**Crystals that contain titanium compared by density, minimum direct gap and volume per atom**

We take 15 crystals that contain titanium and compare their density, minimum direct gap and volume per atom, calculated with PBEsol using VASP. Mean atomic mass is read off the composition, so it is not a result of the runs.

| crystal | structure | density (g/cm³) | mean atomic mass (u) | minimum direct gap (eV) | volume per atom (Å³) |
|---|---|---|---|---|---|
| TiSiO4 | P-6m2 | 1.883 | 23.32 | 3.9 | 20.6 |
| MgTiO3 | R-3c | 3.920 | 24.03 | 2.4 | 10.2 |
| TiBN2Cl | I-4m2 | 3.433 | 24.43 | 1.4 | 11.8 |
| TiSi2SnO8 | Immm | 5.089 | 29.23 | 1.9 | 9.5 |
| Ti4SN4O | Cm | 2.956 | 29.56 | 2.1 | 16.6 |
| TiGeO4 | P-3m1 | 2.263 | 30.75 | 3.1 | 22.6 |
| CaTiMoO6 | P312 | 4.141 | 31.10 | 2.8 | 12.5 |
| ScTiInSiO7 | P1 | 4.182 | 31.61 | 3.4 | 12.6 |
| SrTi2GeO6 | P4/mmm | 5.048 | 35.20 | 2.1 | 11.6 |
| BaCaTi2O6 | Imm2 | 5.005 | 36.91 | 2.3 | 12.2 |
| CdTiO3 | I4/mcm | 6.274 | 41.65 | 1.8 | 11.0 |
| LaTi2TaO8 | I-4m2 | 5.783 | 45.30 | 2.7 | 13.0 |
| TiSn3S8 | R-3m | 4.113 | 55.04 | 0.5 | 22.2 |
| Hf4TiO10 | C2/m | 9.930 | 61.45 | 1.9 | 10.3 |
| ZrTi2Pb3O9 | Cmm2 | 7.967 | 63.50 | 2.6 | 13.2 |

Looking at density, the range runs from 1.883 g/cm³ for TiSiO4 up to 9.930 g/cm³ for Hf4TiO10. On the whole, the crystals with a higher density are also the ones with a higher mean atomic mass.

The trend fails for TiSi2SnO8 and TiSn3S8. TiSi2SnO8 leads in density, 5.089 g/cm³ to 4.113 g/cm³, and yet its mean atomic mass of 29.23 u is lower than the 55.04 u of TiSn3S8. TiSn3S8 is less dense than TiSi2SnO8 despite its heavier atoms because they take up more room, 22.2 Å³ per atom against 9.5 Å³. Density is mean atomic mass divided by volume per atom, so the larger volume explains it.